## Density of states near the Fermi level, basal-plane product of resistivity and mean free path and lattice parameter a of crystals of space group R3m that contain carbon

The table below lists the density of states near the Fermi level, basal-plane product of resistivity and mean free path and lattice parameter a of 16 crystals of space group R3m that contain carbon, all of which I calculated with r2SCAN in the unnamed code.

| crystal | DOS within 0.2 eV of the Fermi level (states/eV per atom) | basal-plane product of resistivity and mean free path (×10⁻¹⁶ Ω m²) | a (Å) |
|---|---|---|---|
| TaMoC2 | 0.60 | 10.9 | 3.37 |
| Ti2CN | 0.38 | 13.1 | 3.28 |
| VMoC2 | 0.67 | 8.8 | 3.23 |
| ZrTiC | 0.57 | 12.0 | 3.22 |
| HfNbC | 0.62 | 12.5 | 3.21 |
| ZrNbCN | 0.33 | 8.0 | 3.21 |
| NbSiC2 | 0.44 | 15.3 | 3.20 |
| HfTaCN | 0.29 | 7.7 | 3.18 |
| VWCS | 0.69 | 8.0 | 3.16 |
| HfTiCN | 0.29 | 9.7 | 3.15 |
| VWCO | 0.47 | 6.5 | 3.09 |
| NbVCN | 0.41 | 7.9 | 3.05 |
| TiWMoC2 | 0.66 | 11.7 | 3.02 |
| TiVMoC2 | 0.39 | 14.3 | 3.02 |
| V2GaC | 0.53 | 9.2 | 2.90 |
| V2AlC | 0.53 | 8.3 | 2.88 |

In this table the lattice parameter a and the basal-plane product of resistivity and mean free path show no clear relation. A near match in lattice parameter a (3.22 Å for ZrTiC, 3.21 Å for ZrNbCN) does not bring a match in basal-plane product of resistivity and mean free path, which is 12.0 ×10⁻¹⁶ Ω m² and 8.0 ×10⁻¹⁶ Ω m² respectively. Of the crystals listed, NbSiC2 has the largest basal-plane product of resistivity and mean free path, 15.3 ×10⁻¹⁶ Ω m², and VWCO the smallest, 6.5 ×10⁻¹⁶ Ω m².